# Results for films that contain nitrogen: surface energy and mean nearest-neighbour distance

The surface energy and mean nearest-neighbour distance of 7 films that contain nitrogen were computed with UPET, using PET-OMat-S, and are shown in the following table.

\begin{tabular}{lrrrr}
\hline
crystal & crystal structure & film & surface energy (J/m²) & mean nearest-neighbour distance (Å) \\
\hline
YScN2(110) & P4/mmm & 7.1 Å & 1.0 & 2.2713 \\
Zr3CN2(001) & Immm & 19.5 Å & 2.1 & 2.2660 \\
Ta2CN(110) & Cmc2\_1 & 8.2 Å & 2.6 & 2.1456 \\
Nb2WCN2(010) & Amm2 & 4.4 Å & 2.7 & 2.1226 \\
Ta2W2CN3(11-20) & P3m1 & 4.4 Å & 2.6 & 2.0963 \\
NbN(110) & zinc blende & 16.8 Å & 0.3 & 2.0378 \\
Ti2VCN2(010) & Immm & 4.2 Å & 1.3 & 2.0168 \\
\hline
\end{tabular}

The mean nearest-neighbour distance does not follow the surface energy in any clear way here. No crystal in the table exceeds the mean nearest-neighbour distance of YScN2(110), which is 2.2713 Å, and none falls below that of Ti2VCN2(010), which is 2.0168 Å.